## Computed mean nearest-neighbour distance and energy above the bulk for sheets that contain sulfur

Using the unnamed code at the rVV10 level, I obtained the mean nearest-neighbour distance and energy above the bulk for 6 sheets that contain sulfur, as tabulated below.

| crystal | form | mean nearest-neighbour distance (Å) | energy above the bulk (J/m²) |
|---|---|---|---|
| SiS2 | single layer | 2.3347 | 0.36 |
| Mo2SeS3 | single layer | 2.4537 | 0.45 |
| NbS2 | single layer | 2.5049 | 0.44 |
| W2MoS6 | 2 layers | 2.4356 | 0.47 |
| TaS2 | 2 layers | 2.4977 | 0.49 |
| SnS2 | 2 layers | 2.6214 | 0.36 |

I find the largest mean nearest-neighbour distance for SnS2 and the smallest for SiS2, at 2.6214 Å and 2.3347 Å respectively. I find no clear relation between the energy above the bulk and the mean nearest-neighbour distance in this set.